## The densities of states near the Fermi level of crystals of four elements

For this report I calculated the densities of states near the Fermi level of 10 crystals of four elements, using revTPSS in VASP, and the results are gathered in the table below. Prior to the calculations reported here, each structure was relaxed with PBEsol. The mean atomic mass was not calculated but simply worked out from each formula.

<table>
<tr><th>crystal</th><th>structure</th><th>mean atomic mass (u)</th><th>DOS within 0.2 eV of the Fermi level (states/eV per atom)</th></tr>
<tr><td>La2ZnNiSb4</td><td>P-4m2</td><td>111</td><td>0.309</td></tr>
<tr><td>V2Ga2CoRe3</td><td>R3m</td><td>107</td><td>0.608</td></tr>
<tr><td>SrZrZn4Sb4</td><td>P2/m</td><td>93</td><td>0.444</td></tr>
<tr><td>Ni4CuAgSn2</td><td>P4/mmm</td><td>80</td><td>0.560</td></tr>
<tr><td>ZnCoPb2O4</td><td>P4/mmm</td><td>75</td><td>0.417</td></tr>
<tr><td>NiPd2IrSi4</td><td>Pm</td><td>72</td><td>0.227</td></tr>
<tr><td>SrScSi2Sn2</td><td>Amm2</td><td>71</td><td>0.421</td></tr>
<tr><td>GeSnPCl</td><td>R3m</td><td>64</td><td>0.100</td></tr>
<tr><td>AlGa2AsN4</td><td>P-42m</td><td>37</td><td>0.181</td></tr>
<tr><td>YScBN3</td><td>I4mm</td><td>31</td><td>0.046</td></tr>
</table>

Of the crystals in the table, V2Ga2CoRe3 has the highest density of states near the Fermi level (0.608 states/eV per atom) and YScBN3 has the lowest density of states near the Fermi level (0.046 states/eV per atom). On the whole, crystals with a higher mean atomic mass also have a higher density of states near the Fermi level, although the pattern is not perfect. One exception concerns La2ZnNiSb4 and Ni4CuAgSn2. The mean atomic mass is higher for La2ZnNiSb4 (111 u) than for Ni4CuAgSn2 (80 u), while the density of states near the Fermi level of La2ZnNiSb4, at 0.309 states/eV per atom, is lower than that of Ni4CuAgSn2, at 0.560 states/eV per atom.